For 11 crystals that contain niobium we computed the elastic constant C33, Young's modulus, elastic constant C12 and elastic constant C11 at the SevenNet-l3i5 level in SevenNet. The results are given in the following table.

| crystal | structure | C33 (GPa) | Young's modulus (GPa) | C12 (GPa) | C11 (GPa) |
|---|---|---|---|---|---|
| NbAlO4 | I-4m2 | 212.25 | 156 | 115.90 | 305 |
| Sr2NbPO6 | P4/mmm | 282.18 | 193 | 88.42 | 282 |
| Nb2S5 | I4/mmm | 74.82 | 24 | 59.23 | 61 |
| NbSnPb2O6 | P4/mmm | 257.61 | 151 | 115.11 | 212 |
| Ta2NbN3 | R32 | 810.17 | 486 | 242.95 | 563 |
| Ti2NbMoN4 | P3m1 | 614.88 | 303 | 204.11 | 461 |
| K3Ta2NbO9 | P-3m1 | 293.41 | 274 | 99.07 | 319 |
| NbWSiC | R3m | 342.95 | 175 | 104.79 | 243 |
| NbGe2 | I4/mmm | 260.40 | 202 | 108.10 | 232 |
| Rb3Ta2NbO9 | P-3m1 | 302.49 | 280 | 97.62 | 322 |
| TiNbAl2Ru4 | R-3m | 304.78 | 169 | 165.88 | 292 |

The Young's modulus is highest for Ta2NbN3 (486 GPa) and lowest for Nb2S5 (24 GPa). Broadly speaking, the crystals whose elastic constant C11 is higher are also the ones whose Young's modulus is higher. For NbAlO4 against NbGe2 it works the other way: the higher elastic constant C11 belongs to NbAlO4 (305 GPa against 232 GPa), but the Young's modulus of NbAlO4 is lower (156 GPa against 202 GPa). If we take only the 3 crystals that contain tantalum, the mean Young's modulus is 347 GPa. For the rest it is 172 GPa.